### Table of calculated surface energy, mean nearest-neighbour distance and net spin moment per atom: films that contain nickel

We calculate the surface energy, mean nearest-neighbour distance and net spin moment per atom of 11 films that contain nickel with PBE, using VASP, and collect the values in the table below.

| crystal | crystal structure | film | surface energy (J/m²) | mean nearest-neighbour distance (Å) | net moment per atom (μB) |
|---|---|---|---|---|---|
| FeNi3(100) | I4/mmm | 3.5 Å | 2.249 | 2.408 | 1.27 |
| Fe2Ni(0001) | P-3m1 | 7.4 Å | 2.183 | 2.375 | 2.07 |
| Fe2Ni3(100) | C2/m | 3.6 Å | 2.153 | 2.409 | 1.57 |
| Fe3Ni(111) | Cu3Au type | 6.2 Å | 2.118 | 2.524 | 2.18 |
| FeNi2Pt(11-20) | P-6m2 | 5.3 Å | 1.965 | 2.466 | 1.15 |
| Ni2Pd(101) | I4/mmm | 5.2 Å | 1.835 | 2.461 | 0.61 |
| Ni5Pt(110) | Pmmm | 6.3 Å | 1.761 | 2.483 | 0.68 |
| MgNiO2(11-20) | R-3m | 4.5 Å | 1.750 | 2.007 | 0.33 |
| GaNi3(111) | Cu3Au type | 6.2 Å | 1.588 | 2.490 | 0.22 |
| MnNi2Sn(110) | Heusler | 8.6 Å | 1.216 | 2.543 | 1.08 |
| KNi2S2(101) | I4/mmm | 11.0 Å | 0.319 | 2.416 | 0.24 |

The surface energy ranges from 0.319 J/m² for KNi2S2(101) to 2.249 J/m² for FeNi3(100). A larger net spin moment per atom tends to go with a higher surface energy in this table.

Counter to this tendency, the surface energy of Fe3Ni(111) (2.118 J/m²) is lower than that of FeNi3(100) (2.249 J/m²), even though the net spin moment per atom of Fe3Ni(111) is larger (2.18 μB vs 1.27 μB). Likewise, MnNi2Sn(110) reaches a larger net spin moment per atom than Ni2Pd(101), 1.08 μB compared with 0.61 μB, while its surface energy is lower, with 1.216 J/m² for MnNi2Sn(110) and 1.835 J/m² for Ni2Pd(101). The 5 crystals that contain iron have a mean surface energy of 2.134 J/m², the others a mean of 1.411 J/m².